We take 12 crystals that contain vanadium and compare their shear modulus and mean nearest-neighbour distance, calculated with PET-MAD-S 1.6 using UPET.

| crystal | structure | shear modulus (GPa) | mean nearest-neighbour distance (Å) |
|---|---|---|---|
| Ta5VC6 | Pmmm | 152.20 | 2.1889 |
| Na3VSe4 | I-43m | 6.67 | 2.5571 |
| ZrHfVN3 | P-3m1 | 137.23 | 2.1853 |
| ThVB4 | Cmmm | 160.29 | 2.0193 |
| TaVS5 | P2/m | 23.28 | 2.2838 |
| HfV3N4 | R-3m | 119.21 | 2.0953 |
| ScZr5VTe2 | Amm2 | 46.00 | 2.8458 |
| HfTiV2Si4 | Pmmm | 41.55 | 2.5453 |
| Ti6V3WSi6 | P312 | 105.14 | 2.5215 |
| VWB4 | Pmmm | 175.43 | 1.9251 |
| TaVSe5 | Pm | 16.42 | 2.4087 |
| VW3CN3 | P3m1 | 163.07 | 2.1513 |

Crystals with a higher shear modulus tend to have a smaller mean nearest-neighbour distance, though not in every case. Take ScZr5VTe2 and TaVSe5: the shear modulus is higher for ScZr5VTe2 (46.00 GPa against 16.42 GPa), but the mean nearest-neighbour distance is larger (2.8458 Å against 2.4087 Å). The same thing happens with Ta5VC6 and HfV3N4. Ta5VC6 has the higher shear modulus of the two, 152.20 GPa compared with 119.21 GPa, and still its mean nearest-neighbour distance of 2.1889 Å is larger than that of HfV3N4, which is 2.0953 Å.